**Maximum atomic spin moment and maximum gap near the Fermi level for a set of point defects in crystals that contain silver**

The table lists maximum atomic spin moment and maximum gap near the Fermi level for 7 point defects in crystals that contain silver. All values were calculated with HSE06 in the unnamed code. The crystal structures were relaxed beforehand with PBEsol.

| crystal | crystal structure | defect | max. spin moment of an atom (μB) | max. gap near the Fermi level (eV) |
|---|---|---|---|---|
| K2Ag2SiGeO6 | C2 | Ni-doped, cell of 36 atoms | 0.914 | 1.83 |
| Na3Ag2Cl5 | Immm | Ag vacancy, cell of 29 atoms | 0.177 | 3.61 |
| AgMo2BiO8 | I-4 | Pb-doped, cell of 48 atoms | 0.091 | 2.89 |
| CoAgO2 | P6_3/mmc | Co vacancy, cell of 31 atoms | 0.772 | 1.51 |
| ZnAg2O4 | I4_1/amd | Cu interstitial, cell of 29 atoms | 0.699 | 0.96 |
| LiTa2AgO6 | R3 | Ta vacancy (site 2 of 2), cell of 39 atoms | 0.580 | 2.26 |
| FeAg2SnS4 | Fmm2 | Al-doped, cell of 32 atoms | 3.813 | 0.95 |

For the maximum atomic spin moment, Pb-doped AgMo2BiO8 marks the low end of the table and Al-doped FeAg2SnS4 the high end. Where the maximum atomic spin moment is larger, the maximum gap near the Fermi level is usually smaller. The tendency does not hold for Ni-doped K2Ag2SiGeO6 and the Cu interstitial in ZnAg2O4. Ni-doped K2Ag2SiGeO6 has a larger maximum atomic spin moment (0.914 μB vs. 0.699 μB). Its maximum gap near the Fermi level is nonetheless larger (1.83 eV vs. 0.96 eV).